This section treats 7 films that contain lanthanum. The table gives their electron affinity, ionisation energy, band gap and surface energy, each computed with LDA in CP2K 2026.2.

```
crystal        crystal structure    film  electron affinity (eV)  ionisation energy (eV)  band gap (eV)  surface energy (J/m²)
La2O3(0001)                P-3m1  18.1 Å                   1.928                    5.77          3.839                    1.0
LaAlO3(100)               I4/mcm   5.4 Å                   2.390                    6.12          3.726                    1.6
LaYO3(11-20)                P3m1   3.8 Å                   1.760                    4.59          2.833                    1.2
KLaTi2O6(100)              I-42m  10.9 Å                   4.184                    6.56          2.381                    1.2
LaCuO2(11-20)               R-3m   7.7 Å                   1.876                    3.95          2.075                    0.9
LaSO(110)                   Cmce  10.9 Å                   1.906                    3.53          1.620                    1.2
LaAs2(001)                P2_1/c  10.2 Å                   3.406                    3.60          0.191                    1.1
```

As a rule, though not without exception, the crystals with the higher ionisation energy also show the larger band gap. KLaTi2O6(100) and La2O3(0001) depart from the trend. With an ionisation energy of 6.56 eV, KLaTi2O6(100) exceeds La2O3(0001) (5.77 eV), yet the band gap of KLaTi2O6(100), 2.381 eV, is smaller than that of La2O3(0001), 3.839 eV.